**Computed values for crystals of space group P3m1 that contain selenium: volume per atom, band gap and formation energy**

For 7 crystals of space group P3m1 that contain selenium, we collect here the volume per atom, band gap and formation energy as calculated with r2SCAN+rVV10 using the unnamed plane-wave code.

```
crystal       volume per atom (Å³)  band gap (eV)  formation energy (eV/atom)
HfMoTe2Se2                   25.29           0.00                      -0.707
WMo2Te2Se2S2                 21.89           0.00                      -0.616
In4TeSe2S                    30.14           0.72                      -0.600
Ga4TeSe2S                    25.18           1.07                      -0.607
Al4TeSe2S                    25.66           1.14                      -0.741
Al4Se3S                      24.21           1.48                      -0.874
Mg2Cd4Se5S                   27.04           1.49                      -0.981
```

Among these crystals, In4TeSe2S has the highest formation energy at -0.600 eV/atom, while Mg2Cd4Se5S has the lowest at -0.981 eV/atom. There is a general trend for the band gap to be smaller where the formation energy is higher.

Ga4TeSe2S does not fit this tendency: its formation energy is higher than that of HfMoTe2Se2 (-0.607 eV/atom against -0.707 eV/atom), yet its band gap is larger (1.07 eV against 0.00 eV). Although WMo2Te2Se2S2 and Ga4TeSe2S are almost identical in formation energy (-0.616 eV/atom versus -0.607 eV/atom), they differ noticeably in band gap (0.00 eV versus 1.07 eV). The series Al4TeSe2S -0.741 eV/atom, Ga4TeSe2S -0.607 eV/atom, In4TeSe2S -0.600 eV/atom shows the formation energy growing steadily as one element moves down its group.